### A table of density, transverse speed of sound and Young's modulus for crystals of two elements

For 7 crystals of two elements, the density, transverse speed of sound and Young's modulus were computed with r2SCAN. The program used was the unnamed code. The table summarises the results. The mean atomic mass given in the table is not a result of the calculations. It follows directly from the chemical formula.

```
crystal    structure  density (g/cm³)  transverse speed of sound (km/s)  mean atomic mass (u)  Young's modulus (GPa)
TiZn2    cubic Laves             6.70                             3.437                    60                    194
Fe3As          Pm-3n             8.14                             2.871                    61                    173
NiGe       NiAs type             7.93                             2.665                    66                    151
AlAg           P-3m1             6.77                             2.088                    67                     81
ZrZn2    cubic Laves             7.46                             2.809                    74                    151
HfZn2    cubic Laves            10.64                             2.531                   103                    172
InAg3     Cu3Au type             9.91                             1.514                   110                     63
```

Of the crystals in the table, TiZn2 has the highest transverse speed of sound, 3.437 km/s, and InAg3 has the lowest, 1.514 km/s. In most cases, a crystal whose Young's modulus is higher also has a transverse speed of sound that is higher. The trend does not hold for HfZn2 and ZrZn2. Although the Young's modulus of HfZn2 is higher (172 GPa compared with 151 GPa), its transverse speed of sound of 2.531 km/s is lower than the 2.809 km/s of ZrZn2.